Calculations with DD-RSH-CAM in VASP 6.6.1 were carried out for 7 crystals of two elements. The table lists the resulting band gaps. The structures were not relaxed in these runs. They had been relaxed earlier with r2SCAN. The mean atomic mass was not a result of the calculations. It followed from the chemical formula.

```
crystal             band gap (eV)  mean atomic mass (u)
SiC (wurtzite)                3.5                  20.0
MgO (rock salt)               8.5                  20.2
MgSe (R3m)                    4.3                  51.6
Sn3N4 (P6_3/m)                1.6                  58.9
BeTe (zinc blende)            2.9                  68.3
InP (P4_2/mnm)                1.4                  72.9
ZnTe (wurtzite)               2.5                  96.5
```

The upper end of the band gap range was 8.5 eV, for MgO. The lower end was 1.4 eV, for InP. Crystals with a higher mean atomic mass generally had a smaller band gap. The trend did not hold for MgO compared with SiC. Although MgO had the higher mean atomic mass (20.2 u versus 20.0 u), its band gap (8.5 eV) was larger than that of SiC (3.5 eV). SiC (20.0 u) and MgO (20.2 u) were nearly equal in mean atomic mass. The band gap, however, was 3.5 eV for SiC and 8.5 eV for MgO.